Computed formation energy, mean nearest-neighbour distance and band gap in crystals that contain magnesium

For 14 crystals that contain magnesium, the formation energy, mean nearest-neighbour distance and band gap were calculated with PBE in GPAW, and the results are collected in the table.

| crystal | structure | formation energy (eV/atom) | mean nearest-neighbour distance (Å) | band gap (eV) |
|---|---|---|---|---|
| Ca6MgAu | C2/m | −0.17 | 3.184 | 0.0 |
| BaMg2Bi2 | P-3m1 | −0.63 | 3.104 | 0.5 |
| Mg2Zn | P-62m | −0.01 | 2.961 | 0.0 |
| Mg3In3Ge2 | Pm | −0.04 | 2.880 | 0.0 |
| Li4Mg8Ga3Ag | Pm-3m | −0.20 | 2.869 | 0.0 |
| Mg2CuGe | F-43m | 0.07 | 2.841 | 0.0 |
| MgZnTe2 | R3m | −0.66 | 2.710 | 1.3 |
| MgAu4S6 | R-3m | −0.19 | 2.455 | 0.0 |
| MgZn2Se2S | I-4m2 | −0.91 | 2.451 | 1.8 |
| MgCo6Si3Ge3 | P-6m2 | −0.35 | 2.385 | 0.0 |
| MgTl2C2 | P-3m1 | 1.24 | 2.379 | 0.0 |
| MgSnN2 | P-6m2 | −0.17 | 2.154 | 0.0 |
| MgCoF4 | Cmmm | −2.60 | 2.025 | 0.6 |
| MgCdSe2O8 | C2/m | −1.11 | 1.748 | 2.3 |

There is a tendency for the formation energy to be lower where the band gap is larger. One counterexample is MgZn2Se2S, whose band gap of 1.8 eV is larger than that of MgCoF4 (0.6 eV), although its formation energy, −0.91 eV/atom, is higher than the −2.60 eV/atom of MgCoF4. The highest formation energy in the table belongs to MgTl2C2 (1.24 eV/atom), the lowest to MgCoF4 (−2.60 eV/atom).